Table of substitution energy and change in volume per atom for point defects in crystals that contain cadmium

The table below lists the calculated substitution energy and change in volume per atom of 11 point defects in crystals that contain cadmium, obtained with PBEsol in VASP.

| crystal | crystal structure | defect | substitution energy (eV) | change in volume (%) |
|---|---|---|---|---|
| CdHgS2 | R3m | Zn-doped, cell of 28 atoms | -1.216 | -2.01 |
| ZnCdO2 | P-4m2 | Mg-doped, cell of 32 atoms | -3.366 | -1.96 |
| RbCdF3 | cubic perovskite | Ga-doped, cell of 35 atoms | -0.410 | -1.83 |
| MgSc6CdC2 | Fm-3m | Ga-doped, cell of 40 atoms | -2.020 | -1.22 |
| HgCdTe2 | P3m1 | Zn-doped, cell of 36 atoms | -0.442 | -1.18 |
| CdS | rock salt | Mn-doped, cell of 32 atoms | 0.245 | -1.04 |
| MgZnCd2O4 | P3m1 | In-doped, cell of 32 atoms | -0.955 | 0.28 |
| Cd4TeSe2S | P3m1 | In-doped, cell of 32 atoms | 0.689 | 1.16 |
| MgCdSn2O6 | R3 | Tl-doped, cell of 40 atoms | 1.698 | 1.21 |
| Zn2Cd3Se2S3 | Cm | Bi-doped, cell of 30 atoms | 2.944 | 3.04 |
| Cd2HgTeS2 | P3m1 | Cl-doped, cell of 24 atoms | 0.224 | 3.16 |

If the rows are compared pairwise, the one with the larger change in volume per atom usually also has the higher substitution energy. In-doped MgZnCd2O4 runs against this trend. Its change in volume per atom is larger than that of Ga-doped RbCdF3 (0.28 % against -1.83 %), yet its substitution energy is lower (-0.955 eV against -0.410 eV). Reading down the column, Cl-doped Cd2HgTeS2 has the largest change in volume per atom, 3.16 %, and Zn-doped CdHgS2 the smallest, -2.01 %.